For 8 point defects in crystals that contain oxygen, the change in volume per atom, distance to the site's neighbours and maximum gap near the Fermi level were calculated in the unnamed code at the LDA level and are listed in the table.

```
crystal    crystal structure                      defect  change in volume (%)  mean distance to neighbours (Å)  max. gap near the Fermi level (eV)
Sr2TaAlO6              Fm-3m                     16.7% S                  26.9                           2.5058                               3.570
Na3ClO                 Pm-3m  Br-doped, cell of 40 atoms                   0.6                           3.1251                               2.171
BaTiO3                  Amm2  Pb-doped, cell of 40 atoms                  -0.3                           2.7876                               2.102
Ba2ZrTiO6               P4mm  Sr-doped, cell of 30 atoms                  -0.8                           2.8437                               2.453
InGaZnO4                 R3m  Ge-doped, cell of 28 atoms                   1.2                           1.8638                               1.125
Ta3NbO10                  Pm                       10% F                   1.4                           2.0438                               1.999
Zn5CdO6                 P3m1                       5% Mg                   0.1                           1.9535                               0.268
LiNbO2              P6_3/mmc   N-doped, cell of 32 atoms                   0.7                           2.0653                               1.300
```

Sorting by maximum gap near the Fermi level roughly sorts by distance to the site's neighbours too: a larger maximum gap near the Fermi level mostly goes with a larger distance to the site's neighbours. An exception appears with Sr2TaAlO6 with 16.7% S, whose maximum gap near the Fermi level of 3.570 eV exceeds that of Br-doped Na3ClO (2.171 eV). Its distance to the site's neighbours, 2.5058 Å, is nevertheless smaller than that of Br-doped Na3ClO, 3.1251 Å. The distance to the site's neighbours is largest for Br-doped Na3ClO and smallest for Ge-doped InGaZnO4, with values of 3.1251 Å and 1.8638 Å.